For 11 crystals that contain tantalum, the volume per atom, longitudinal speed of sound and Poisson's ratio given here were calculated with PET-OMAD-S, using UPET 0.3.1.

```
crystal             volume per atom (Å³)  longitudinal speed of sound (km/s)  Poisson's ratio
ZrTaW (Imma)                      18.534                                 4.1            0.379
Ta3WS8 (Cmmm)                     19.119                                 5.0            0.363
TaNb3Si2C6 (P3m1)                 12.776                                 6.8            0.346
TaW3 (Cmmm)                       16.120                                 4.6            0.334
Ta2Nb4C3 (P-3m1)                  13.750                                 5.4            0.331
TaNbC2 (Pm)                       11.986                                 6.4            0.304
TaNbP2 (C2)                       15.509                                 6.0            0.275
Zr2TaNbN4 (P2_1/m)                11.028                                 6.9            0.264
TaMoC2 (Pmm2)                     10.713                                 6.7            0.262
Ta5Sb2As2 (C2/m)                  19.129                                 4.1            0.255
TaVS5 (P-1)                       18.396                                 4.6            0.200
```

Of the crystals listed, 5 contain niobium. Their longitudinal speed of sound averages 6.3 km/s, while the remaining crystals average 4.8 km/s. The volume per atom and the longitudinal speed of sound tend to move in opposite directions: where the volume per atom is larger, the longitudinal speed of sound is mostly lower. An exception is Ta3WS8 compared with TaW3: its volume per atom is larger, 19.119 Å³ against 16.120 Å³, yet its longitudinal speed of sound, 5.0 km/s, is higher than the 4.6 km/s of TaW3.